This table collects calculated elastic constant C33, isotopically pure lattice thermal conductivity at 300 K, elastic constant C44 and elastic constant C13 for 13 crystals of space group I-4m2, obtained with PET-MAD-S 1.6 as implemented in UPET 0.3.1.

```
crystal     C33 (GPa)  lattice thermal conductivity at 300 K, single isotopes (W/(m K))  C44 (GPa)  C13 (GPa)
MgHg4S5          63.1                                                              1.15       20.8         50
Cd3SeS2          66.2                                                              7.70       22.0         51
GaIn2SbAs2       80.2                                                              9.77       35.2         40
Ga2InSb2As       76.3                                                             11.07       35.5         37
Al2GaSb2As       84.3                                                             26.29       43.0         42
Al2GaAs2P       106.7                                                             36.04       54.8         51
Al2GaAs3        102.5                                                             41.55       51.9         49
GaIn2P3         104.2                                                             42.12       49.7         53
Al2GaP3         122.6                                                             47.73       62.5         58
GaB2P3          264.0                                                             99.78      127.6         79
AlGa2N3         285.1                                                            131.58      169.7        151
Al2GaN3         290.0                                                            135.87      180.4        149
AlB2N3          606.8                                                            215.29      249.5        164
```

Among these crystals, the highest isotopically pure lattice thermal conductivity at 300 K belongs to AlB2N3, at 215.29 W/(m K), and the lowest to MgHg4S5, at 1.15 W/(m K). There is a tendency for the isotopically pure lattice thermal conductivity at 300 K to be higher where the elastic constant C33 is higher. One case against the tendency: GaIn2SbAs2, with a higher elastic constant C33 than Ga2InSb2As (80.2 GPa against 76.3 GPa), has an isotopically pure lattice thermal conductivity at 300 K of 9.77 W/(m K), which is lower than the 11.07 W/(m K) of Ga2InSb2As. A mean isotopically pure lattice thermal conductivity at 300 K of 160.91 W/(m K) holds for the 3 crystals that contain nitrogen, against 32.32 W/(m K) for all others.